# Lattice parameter c and mean nearest-neighbour distance of crystals of space group P4_12_12 that contain oxygen

The table below lists lattice parameter c and mean nearest-neighbour distance for 7 crystals of space group P4_12_12 that contain oxygen. All values are calculated, using PET-MAD-S 1.6 in UPET 0.3.1.

```
crystal	c (Å)	mean nearest-neighbour distance (Å)
CO2	5.55	1.3697
LiAlO2	6.25	1.8010
SiO2	6.93	1.6130
NaAlO2	7.05	1.8892
GeO2	7.12	1.7455
KAlO2	7.71	1.9943
TiO2	8.34	1.8052
```

Of all these crystals, TiO2 has the largest lattice parameter c and CO2 the smallest. The values are 8.34 Å and 5.55 Å. Mean nearest-neighbour distance and lattice parameter c tend to go together. Where the mean nearest-neighbour distance is larger, the lattice parameter c is usually larger too. Compare LiAlO2 with SiO2. LiAlO2 has a larger mean nearest-neighbour distance (1.8010 Å against 1.6130 Å). Its lattice parameter c, though, is smaller: 6.25 Å against 6.93 Å. In CO2 5.55 Å, SiO2 6.93 Å, GeO2 7.12 Å, one element is replaced by the next one down its group. Each step raises the lattice parameter c. LiAlO2 and TiO2 have nearly the same mean nearest-neighbour distance, 1.8010 Å and 1.8052 Å. Their lattice parameters c differ clearly: 6.25 Å against 8.34 Å.